For 17 crystals of space group P6_3/mmc, the volume per atom, product of resistivity and mean free path, formation energy and Drude plasma energy were calculated with PBEsol. The calculations were performed with the unnamed plane-wave code, and the results are collected in the table.

| crystal | volume per atom (Å³) | resistivity × mean free path (×10⁻¹⁶ Ω m²) | formation energy (eV/atom) | Drude plasma energy (eV) |
|---|---|---|---|---|
| SrCuP | 20.1 | 88.35 | -0.8578 | 1.51 |
| BaZnSi | 25.8 | 41.92 | -0.4007 | 2.29 |
| LaInGe | 25.3 | 36.40 | -0.5937 | 2.89 |
| Ti2Al | 16.1 | 11.93 | -0.3152 | 3.29 |
| Ti2In | 17.9 | 10.43 | -0.1598 | 3.34 |
| LaIn2 | 27.1 | 17.59 | -0.5485 | 3.45 |
| Sc2Si | 18.4 | 10.45 | -0.6338 | 3.56 |
| Ti2Ga | 15.6 | 10.07 | -0.4472 | 3.64 |
| YZnSn | 21.7 | 16.83 | -0.6038 | 4.19 |
| LaRuSi | 20.9 | 14.54 | -0.6237 | 4.23 |
| SrRhAs | 22.5 | 11.18 | -0.7923 | 4.91 |
| SrIrAs | 22.7 | 12.07 | -0.6521 | 4.98 |
| IrB2 | 9.4 | 8.37 | -0.0803 | 5.93 |
| LaSiGe | 22.1 | 8.87 | -0.6754 | 5.98 |
| LiAuGe | 16.3 | 11.82 | -0.3959 | 6.54 |
| LiAlGa | 16.6 | 10.11 | -0.1565 | 7.13 |
| ReC2 | 9.4 | 6.80 | 1.3277 | 7.27 |

The products of resistivity and mean free path and Drude plasma energies in the table are broadly anticorrelated: crystals with a larger product of resistivity and mean free path mostly show a lower Drude plasma energy. This trend is not followed by LaRuSi and Ti2In. For LaRuSi, the product of resistivity and mean free path is 14.54 ×10⁻¹⁶ Ω m² and the Drude plasma energy is 4.23 eV, while for Ti2In they are 10.43 ×10⁻¹⁶ Ω m² and 3.34 eV. Thus the product of resistivity and mean free path of LaRuSi is larger, but its Drude plasma energy is higher. A similar product of resistivity and mean free path does not imply a similar Drude plasma energy, as the comparison of Ti2Al (11.93 ×10⁻¹⁶ Ω m², 3.29 eV) with LiAuGe (11.82 ×10⁻¹⁶ Ω m², 6.54 eV) shows.